**Point defects in crystals that contain gallium: gap between filled and empty levels and maximum atomic spin moment**

The table lists the gap between filled and empty levels and maximum atomic spin moment of 8 point defects in crystals that contain gallium, calculated with RPBE in GPAW 26.7.0. Structure relaxation was done separately, with PBE, before these calculations.

| crystal | crystal structure | defect | gap between filled and empty levels (eV) | max. spin moment of an atom (μB) |
|---|---|---|---|---|
| GaBP2 | P-4m2 | Fe-doped, cell of 32 atoms | 0.154 | 1.0 |
| Al2Ga2GeO8 | Cm | Al vacancy (6-fold site), cell of 25 atoms | 0.082 | 0.4 |
| GaInS3 | Cm | 25% Cd | 0.333 | 0.3 |
| Sc2AlGaO6 | R3 | Sn-doped, cell of 40 atoms | 0.254 | 0.3 |
| GaInO3 | Cm | 16.7% N | 0.000 | 0.2 |
| MgScGaO4 | R3m | Mg-on-Ga antisite, cell of 28 atoms | 0.000 | 0.2 |
| GaIn4P5 | R3m | In vacancy (site 4 of 4), cell of 29 atoms | 0.000 | 0.1 |
| Al6GaAs7 | R3m | As vacancy (site 6 of 7), cell of 41 atoms | 0.000 | 0.1 |

A larger gap between filled and empty levels mostly goes with a larger maximum atomic spin moment. GaInS3 with 25% Cd and Fe-doped GaBP2 do not follow this: GaInS3 with 25% Cd has the larger gap between filled and empty levels (0.333 eV against 0.154 eV), but its maximum atomic spin moment is smaller (0.3 μB against 1.0 μB).